## Calculated density and effective electron mass for crystals of three elements

For 9 crystals of three elements, the table gives the density and effective electron mass as calculated with HSE06 in the unnamed code.

| crystal | density (g/cm³) | electron mass (mₑ) |
|---|---|---|
| Ge5SnN8 (Pm) | 5.4 | 0.246 |
| Zn2SeS (P-4m2) | 4.7 | 0.165 |
| ScGaO3 (R-3c) | 5.3 | 1.359 |
| WSi3O8 (Immm) | 6.3 | 1.952 |
| KInSe2 (R-3m) | 4.7 | 0.162 |
| BiFeO3 (R3c) | 8.3 | 2.060 |
| CaCu2Te2 (P-3m1) | 5.8 | 0.383 |
| Ga7InSb8 (F-43m) | 5.5 | 0.033 |
| Hf2CN4 (P-3m1) | 8.2 | 0.887 |

Crystals with a higher density mostly have a larger effective electron mass as well. The tendency fails for CaCu2Te2 against ScGaO3: the density of CaCu2Te2 is higher (5.8 g/cm³ versus 5.3 g/cm³), and still its effective electron mass is smaller (0.383 mₑ versus 1.359 mₑ). Compare BiFeO3 and Hf2CN4. Their density nearly matches (8.3 g/cm³, 8.2 g/cm³), while the effective electron mass clearly differs (2.060 mₑ, 0.887 mₑ).